## Films with (001) faces: electron affinity, ionisation energy and band gap

Below you'll find electron affinity, ionisation energy and band gap for 10 films with (001) faces. These are calculated values (PBEsol, run in CP2K).

| crystal | crystal structure | film | electron affinity (eV) | ionisation energy (eV) | band gap (eV) |
|---|---|---|---|---|---|
| Ge(001) | diamond | 21.3 Å, H-capped | 4.2 | 4.5 | 0.285 |
| SnO2(001) | rutile | 8.0 Å | 6.0 | 6.3 | 0.290 |
| NaF(001) | rock salt | 4.7 Å | 1.1 | 6.8 | 5.653 |
| SiO2(001) | P4_32_12 | 7.0 Å | 4.6 | 8.1 | 3.449 |
| Sr10Br2N5F3(001) | – | 13 Å, Br at the surface | 2.9 | 4.1 | 1.166 |
| LiInO2(001) | I4_1/amd | 4.6 Å | 4.7 | 5.4 | 0.664 |
| ZrGeO4(001) | I4_1/a | 7.9 Å | 3.9 | 7.6 | 3.687 |
| MgF2(001) | rutile | 13.7 Å | 1.8 | 7.7 | 5.898 |
| Si(001) | diamond | 10.9 Å, H-capped | 3.8 | 5.0 | 1.188 |
| LaBiO4(001) | – | 10 Å, O at the surface | 5.3 | 5.8 | 0.492 |

The largest electron affinity here belongs to SnO2(001), at 6.0 eV. The smallest electron affinity belongs to NaF(001), at 1.1 eV. As a rule, a larger electron affinity goes along with a smaller band gap in this table, though it doesn't hold for every pair. SiO2(001) doesn't fit that tendency. Its electron affinity is larger than that of Sr10Br2N5F3(001) (4.6 eV against 2.9 eV), yet its band gap is larger (3.449 eV against 1.166 eV). For the 3 crystals that contain fluorine, the mean electron affinity is 1.9 eV. For all the others it is 4.6 eV.